# Computed values of change in volume per atom and substitution energy in point defects in crystals that contain hafnium

The table lists change in volume per atom and substitution energy for 11 point defects in crystals that contain hafnium. All values were calculated with MACE-MPA-0+D3(BJ) in MACE.

```
crystal,crystal structure,defect,change in volume (%),substitution energy (eV)
HfSn2SeS5,P3m1,"P-doped, cell of 36 atoms",-0.497,1.581
Hf2Se3S,P3m1,"Zr-doped, cell of 24 atoms",0.211,0.066
ZrHf2TiO8,Pm,"N-doped, cell of 24 atoms",0.484,5.057
HfSeS,P-3m1,"Sn-doped, cell of 36 atoms",1.296,3.558
ZrHfSnS6,P3m1,"Bi-doped, cell of 36 atoms",1.785,4.643
HfSnO4,Cmmm,"Y-doped, −0.8% biaxial strain in the (010) plane, cell of 24 atoms",2.213,2.694
HfSnSe4,P-3m1,"I-doped, cell of 24 atoms",2.248,0.089
ZrHf2Se6,P-3m1,"Bi-doped, cell of 36 atoms",2.300,3.949
HfS2,CdI2 type,"I-doped, −3% biaxial strain in the (0001) plane, cell of 27 atoms",3.303,0.528
BaSrZrHfO6,P4/mmm,"La-doped, cell of 40 atoms",4.132,3.620
HfGeO4,I4_1/a,"In-doped, cell of 24 atoms",4.172,2.311
```

The change in volume per atom ranges from -0.497 % for P-doped HfSn2SeS5 to 4.172 % for In-doped HfGeO4. Knowing the substitution energy of a crystal in this table says little about its change in volume per atom. Of the crystals in the table, 5 contain selenium. Their mean change in volume per atom is 1.112 %. For the rest the mean is 2.681 %. The substitution energy is almost equal for Sn-doped HfSeS (3.558 eV) and La-doped BaSrZrHfO6 (3.620 eV). The change in volume per atom, however, is 1.296 % for the first and 4.132 % for the second.

The defects considered here are neutral. Atoms removed or added are exchanged with the pure elements.